For 13 films with (100) faces that contain oxygen, the mean nearest-neighbour distance and minimum direct gap were calculated with r2SCAN in the unnamed code and collected in the table below.

| crystal | crystal structure | film | mean nearest-neighbour distance (Å) | minimum direct gap (eV) |
|---|---|---|---|---|
| Ga2O3(100) | Pbcn | 14.7 Å | 1.911 | 3.041 |
| SiGeO4(100) | Cmmm | 6.1 Å | 1.735 | 4.125 |
| Sr2ZnCu2S2O2(100) | I4/mmm | 7.9 Å | 2.232 | 1.096 |
| CaSO4(100) | Cmcm | 10.5 Å | 1.623 | 6.535 |
| NbGaO4(100) | I-4m2 | 7.6 Å | 1.884 | 3.596 |
| TiO2(100) | P2_1/c | 14.1 Å | 1.878 | 2.707 |
| CeO2(100) | I4_1/amd | 8.5 Å | 2.149 | 1.977 |
| LaTaO4(100) | I-4m2 | 8.0 Å | 1.994 | 4.451 |
| ScTaO4(100) | Cmmm | 13.3 Å | 1.918 | 1.921 |
| Ba6Sn3Pb3Se4O14(100) | – | 9 Å, Se at the surface | 2.254 | 0.195 |
| SiGeN2O(100) | P2_1 | 4.8 Å | 1.648 | 3.423 |
| Pb3O4(100) | Pbam | 17.0 Å | 2.220 | 1.788 |
| KAg2AsO4(100) | I-42m | 8.8 Å | 1.966 | 1.121 |

A larger mean nearest-neighbour distance tended to go with a smaller minimum direct gap in this table. Not every pair followed it. LaTaO4(100) had a larger mean nearest-neighbour distance than TiO2(100) (1.994 Å against 1.878 Å), but a minimum direct gap of 4.451 eV, which was larger than the 2.707 eV of TiO2(100). A close match in mean nearest-neighbour distance (1.623 Å for CaSO4(100), 1.648 Å for SiGeN2O(100)) did not carry over to the minimum direct gap, which was 6.535 eV and 3.423 eV respectively.